**Calculated effective electron mass, band gap and effective hole mass of crystals of space group Cm that contain phosphorus**

The following table reports the effective electron mass, band gap and effective hole mass of 12 crystals of space group Cm that contain phosphorus. All values were computed at the PBE level with CP2K. The crystal structures had previously been relaxed with PBEsol.

```
crystal         electron mass (mₑ)  band gap (eV)  hole mass (mₑ)
Al2Ga4AsP5                    0.16           1.40           0.292
AlGa5As2P4                    0.13           1.34           0.195
Ga7As3P4                      0.08           1.18           0.156
AlGa7As5P3                    0.08           0.94           0.150
B2PN                          0.47           0.89           0.405
GaIn2P3                       0.07           0.80           0.152
AlB5As2P4                     0.31           0.76           0.256
Al7InSb2As2P4                 0.22           0.69           0.261
AlIn5As2P4                    0.05           0.66           0.130
Al5In3Sb2As2P4                0.12           0.58           0.209
In6AsP5                       0.04           0.50           0.102
Al2In3SbP4                    0.09           0.39           0.323
```

The data suggest that the effective hole mass is generally larger in crystals whose effective electron mass is larger. One departure from the trend involves AlB5As2P4 and Al2In3SbP4: AlB5As2P4 has the larger effective electron mass of the two (0.31 mₑ versus 0.09 mₑ) but the smaller effective hole mass (0.256 mₑ versus 0.323 mₑ). Among the crystals considered, B2PN has the largest effective hole mass (0.405 mₑ) and In6AsP5 the smallest (0.102 mₑ). Compared with measured band gaps, those obtained with PBE are generally too small.